# Density of states near the Fermi level and density in crystals of space group P2_1/m, calculated values

This entry gives density of states near the Fermi level and density for 10 crystals of space group P2_1/m. The values come from PBEsol calculations in VASP. The mean atomic mass is given for reference. It follows directly from the formula.

| crystal | DOS within 0.2 eV of the Fermi level (states/eV per atom) | density (g/cm³) | mean atomic mass (u) |
|---|---|---|---|
| SiSn2C | 0.1 | 5.48 | 69.38 |
| AlCu | 0.2 | 5.57 | 45.26 |
| PdPtSi2 | 0.2 | 10.08 | 89.42 |
| MgSb2 | 0.3 | 5.71 | 89.27 |
| Cu2PdSn | 0.4 | 10.09 | 88.06 |
| NiPtGe2 | 0.4 | 11.27 | 99.76 |
| NiPtSiGe | 0.4 | 10.44 | 88.62 |
| Hf2SiSn | 0.4 | 10.85 | 125.94 |
| HfTaSi2 | 0.4 | 10.93 | 103.90 |
| TaNb | 1.3 | 12.94 | 136.93 |

- There is a tendency here. Crystals with a higher density of states near the Fermi level usually have a higher density.
- MgSb2 goes against this: its density of states near the Fermi level is higher than that of PdPtSi2 (0.3 states/eV per atom against 0.2 states/eV per atom), yet its density is lower (5.71 g/cm³ against 10.08 g/cm³).
- The density of TaNb is 12.94 g/cm³, the highest here. The density of SiSn2C is 5.48 g/cm³, the lowest here.